## Films with (110) faces: calculated density of states near the Fermi level and mean nearest-neighbour distance

In the table, calculated values of the density of states near the Fermi level and mean nearest-neighbour distance are given for 19 films with (110) faces. The calculations were performed with Quantum ESPRESSO at the PBEsol level.

| crystal | crystal structure | film | DOS within 0.2 eV of the Fermi level (states/eV per atom) | mean nearest-neighbour distance (Å) |
|---|---|---|---|---|
| CdSnS2(110) | P4/mmm | 11.1 Å | 0.16 | 2.6486 |
| Li3Cd(110) | Fm-3m | 4.7 Å | 0.58 | 2.8494 |
| AlInP2(110) | – | 8 Å, Al at the surface | 0.29 | 2.4766 |
| Sr2Ca3(110) | – | 10 Å, Sr at the surface | 1.44 | 3.8071 |
| Ti2NbN3(110) | I4/mmm | 4.3 Å | 0.64 | 2.0813 |
| AlIr(110) | CsCl type | 19.0 Å | 0.24 | 2.5430 |
| AlPt(110) | CsCl type | 13.0 Å | 0.35 | 2.5986 |
| TiFe(110) | – | 12 Å, Fe at the surface | 0.69 | 2.4701 |
| Ni2Cu(110) | – | 7 Å, Cu at the surface | 1.22 | 2.4459 |
| TiTaRu2(110) | – | 9 Å, Ta at the surface | 0.57 | 2.5904 |
| RuMoSi(110) | half-Heusler | 10.2 Å | 0.65 | 2.4299 |
| Ta2V(110) | I4/mmm | 4.5 Å | 1.56 | 2.5137 |
| HfTiNbN3(110) | I4mm | 8.7 Å | 0.42 | 2.1049 |
| AuW(110) | CsCl type | 9.0 Å | 1.23 | 2.7313 |
| Al(110) | fcc | 7.1 Å | 0.40 | 2.7690 |
| AlCo(110) | – | 8 Å, Al at the surface | 0.70 | 2.4125 |
| TiIn(110) | P4/mmm | 6.3 Å | 1.45 | 2.9026 |
| La2ZnCd(110) | – | 11 Å, Zn at the surface | 1.03 | 3.1962 |
| MgIn2Pd3(110) | – | 14 Å, Mg at the surface | 0.39 | 2.7535 |

Among the crystals listed, the density of states near the Fermi level is highest for Ta2V(110), at 1.56 states/eV per atom, and lowest for CdSnS2(110), at 0.16 states/eV per atom. No clear relation between the density of states near the Fermi level and the mean nearest-neighbour distance is apparent in this table. The 5 crystals that contain aluminium have a mean density of states near the Fermi level of 0.40 states/eV per atom, while the mean for the others is 0.86 states/eV per atom. Although Sr2Ca3(110) and TiIn(110) have almost equal densities of states near the Fermi level (1.44 states/eV per atom and 1.45 states/eV per atom), a clear difference in the mean nearest-neighbour distance is found, with 3.8071 Å against 2.9026 Å.